The table lists the minimum direct gap, formation energy and effective hole mass of 11 crystals that contain phosphorus, calculated with r2SCAN+D3(BJ) in VASP 6.6.1.

| crystal | structure | minimum direct gap (eV) | formation energy (eV/atom) | hole mass (mₑ) |
|---|---|---|---|---|
| Al4In3As3P4 | R3m | 1.553 | -0.50 | 0.279 |
| AlInP2 | P-4m2 | 2.140 | -0.53 | 0.286 |
| GaB7P8 | Pmm2 | 0.779 | 0.08 | 0.331 |
| AlSnPS | P3m1 | 1.329 | -0.48 | 0.420 |
| PTeI | P3m1 | 0.992 | -0.05 | 0.424 |
| AlGePS | P3m1 | 2.170 | -0.56 | 0.451 |
| AgBiPCl | R3m | 1.535 | -0.29 | 0.520 |
| AlSiPS | P3m1 | 2.323 | -0.62 | 0.552 |
| Cu2WP2Cl2 | Fmm2 | 1.006 | -0.16 | 0.798 |
| TiPBr | P3m1 | 1.498 | -1.03 | 0.936 |
| PH2SeC8F3 | P-1 | 1.670 | -0.29 | 2.324 |

The formation energy is highest for GaB7P8 (0.08 eV/atom) and lowest for TiPBr (-1.03 eV/atom). Crystals with a larger minimum direct gap mostly have a lower formation energy.

An exception: the minimum direct gap of AlInP2 is larger than that of TiPBr (2.140 eV against 1.498 eV), but its formation energy is higher (-0.53 eV/atom against -1.03 eV/atom). Down the group, the formation energy rises throughout: AlSiPS -0.62 eV/atom, AlGePS -0.56 eV/atom, AlSnPS -0.48 eV/atom.